**Computed lattice parameter a, formation energy and density for crystals of space group Im-3m that contain oxygen**

The table below lists the lattice parameter a, formation energy and density of 9 crystals of space group Im-3m that contain oxygen, all calculated with SevenNet-0 in SevenNet 0.13.0.

| crystal | a (Å) | formation energy (eV/atom) | density (g/cm³) |
|---|---|---|---|
| La3YAl4O12 | 7.58 | -3.3088 | 6.15 |
| LaY3Al4O12 | 7.48 | -3.2550 | 5.59 |
| Ba3CaTi4O12 | 8.00 | -3.1173 | 5.42 |
| BaCa3Ti4O12 | 7.85 | -3.1166 | 4.40 |
| Na4Ta3NbO12 | 7.98 | -2.6092 | 6.02 |
| Ba4HfSn3O12 | 8.38 | -2.5400 | 7.20 |
| Ba4ZrSn3O12 | 8.41 | -2.5057 | 6.64 |
| Ba4TiSn3O12 | 8.30 | -2.4556 | 6.66 |
| Ba4Sn3PbO12 | 8.46 | -2.0967 | 7.15 |

In most cases, the crystals with a higher formation energy also show a larger lattice parameter a. Exceptions exist. For LaY3Al4O12, the formation energy is -3.2550 eV/atom and the lattice parameter a 7.48 Å, for La3YAl4O12 they are -3.3088 eV/atom and 7.58 Å, so the formation energy of LaY3Al4O12 is higher while its lattice parameter a is smaller. The series Ba4TiSn3O12 -2.4556 eV/atom, Ba4ZrSn3O12 -2.5057 eV/atom, Ba4HfSn3O12 -2.5400 eV/atom swaps a single element for the next one down the same group, and the formation energy goes down each time.